Crystals that contain phosphorus: volume per atom and band gap

Calculated values of volume per atom and band gap are tabulated for 7 crystals that contain phosphorus. The method is PBEsol and the program Quantum ESPRESSO 7.5.

| crystal | structure | volume per atom (Å³) | band gap (eV) |
|---|---|---|---|
| AlB3As2P2 | Fmm2 | 14.61 | 0.5 |
| Al2GaP2N | Imm2 | 16.70 | 0.8 |
| Al2GaInP4 | Amm2 | 21.53 | 1.3 |
| Al3AsP2 | I-4m2 | 21.22 | 1.4 |
| AlP | zinc blende | 20.43 | 1.4 |
| LiPO3 | R-3c | 10.60 | 3.7 |
| AlPO4 | P2_1 | 15.76 | 5.5 |

No clear link between the volume per atom and the band gap can be seen here. The largest band gap belongs to AlPO4 (5.5 eV) and the smallest to AlB3As2P2 (0.5 eV).

Bear in mind that some of these crystals exist only on paper, and calculations like these cannot tell whether all of them can be made.